# Crystals of four elements and their minimum direct gaps

Here are 6 crystals of four elements. The columns show minimum direct gaps. These are calculated values. The method is r2SCAN+D3(BJ), and the program is VASP. The structures came from an earlier relaxation. That relaxation used LDA. One column is not computed: the mean atomic mass. It is taken from the formula. A calculated result says nothing about synthesis. Some of these crystals have only been predicted.

| crystal | structure | mean atomic mass (u) | minimum direct gap (eV) |
|---|---|---|---|
| Al3GaAsP3 | R3m | 39.8 | 2.2 |
| AlGa3SbAs3 | Pmm2 | 72.8 | 1.0 |
| Cd6Te2SeS3 | P3m1 | 92.1 | 0.5 |
| Zn6Te2SeS3 | P3m1 | 68.6 | 1.0 |
| BiSb3Te4S2 | Cm | 114.9 | 0.2 |
| Mg6Te2SeS3 | P3m1 | 48.0 | 2.1 |

The mean atomic mass tends to go against the minimum direct gap. Crystals whose minimum direct gap is larger mostly have a mean atomic mass that is lower. Among these crystals, Al3GaAsP3 has the largest minimum direct gap. BiSb3Te4S2 has the smallest one.